**Formation energy, lattice parameter b and maximum atomic spin moment of crystals of space group Imm2 that contain oxygen**

This table contains calculated values of formation energy, lattice parameter b and maximum atomic spin moment for 6 crystals of space group Imm2 that contain oxygen. All calculations were done in the unnamed plane-wave code using LDA.

```
crystal    formation energy (eV/atom)   b (Å)  max. spin moment of an atom (μB)
TiNbV2O8                       -2.939  6.4921                             0.975
ZrTiV2O8                       -3.078  6.5070                             0.728
BaCaRu2O6                      -2.113  7.6550                             0.291
HfTiV2O8                       -3.096  6.4954                             0.751
BaSrRu2O6                      -2.131  7.7825                             0.584
BaRu2PbO6                      -1.681  7.7583                             0.571
```

- For most crystals in the table, a higher formation energy corresponds to a smaller maximum atomic spin moment.
- The trend is broken by TiNbV2O8 and ZrTiV2O8. With -2.939 eV/atom, TiNbV2O8 has a higher formation energy than ZrTiV2O8 with -3.078 eV/atom, but the maximum atomic spin moment of TiNbV2O8 (0.975 μB) is larger than that of ZrTiV2O8 (0.728 μB).
- For the 3 crystals that contain vanadium, the mean formation energy is -3.038 eV/atom. The rest have a mean of -1.975 eV/atom.
- The formation energy of BaCaRu2O6 is -2.113 eV/atom and that of BaSrRu2O6 is -2.131 eV/atom, almost equal. Their maximum atomic spin moments differ clearly, 0.291 μB against 0.584 μB.